Table of minimum direct gap and electron affinity for sheets that contain chlorine

GPAW calculations with PBE+D3(BJ) gave the minimum direct gap and electron affinity of the 20 sheets that contain chlorine in the table.

| crystal | form | minimum direct gap (eV) | electron affinity (eV) |
|---|---|---|---|
| BeCl2 | 4 layers | 6.2 | 1.8 |
| AlClO | 2 layers | 6.1 | 2.0 |
| CaCl2 | parallel, Cl over Ca | 5.9 | 2.5 |
| MgCl2 | parallel, Cl over a deeper Cl | 6.0 | 2.5 |
| AlAgCl4 | 2 layers | 3.2 | 3.4 |
| CuCl | 3 layers | 2.3 | 3.5 |
| MgCdBr2Cl2 | single layer | 3.7 | 3.6 |
| CdBiClO2 | single layer | 3.2 | 3.7 |
| ZnCdCl4 | 3 layers | 3.8 | 4.0 |
| Bi2PICl2 | 2 layers | 1.1 | 4.0 |
| CdCl2 | 2 layers | 3.7 | 4.2 |
| HfCdCl6 | single layer | 3.8 | 4.3 |
| LiBiCl4 | 2 layers | 3.1 | 4.6 |
| Bi4AsTe4Cl | single layer | 0.5 | 4.6 |
| BiClO | 2 layers | 3.2 | 4.8 |
| Bi2BrClO2 | 2 layers | 2.4 | 4.8 |
| CaHgCl4 | single layer | 2.8 | 5.0 |
| Re3Se4Cl | 2 layers | 1.3 | 5.2 |
| NaNbCl6 | 2 layers | 2.3 | 5.4 |
| TiCdCl6 | 2 layers | 2.0 | 5.8 |

On the whole, the electron affinity is smaller for crystals whose minimum direct gap is larger. An exception: HfCdCl6 has a larger minimum direct gap than CuCl (3.8 eV against 2.3 eV), yet its electron affinity is larger (4.3 eV against 3.5 eV). Of all entries, TiCdCl6 reaches the largest electron affinity, 5.8 eV, while BeCl2 has the smallest electron affinity, 1.8 eV.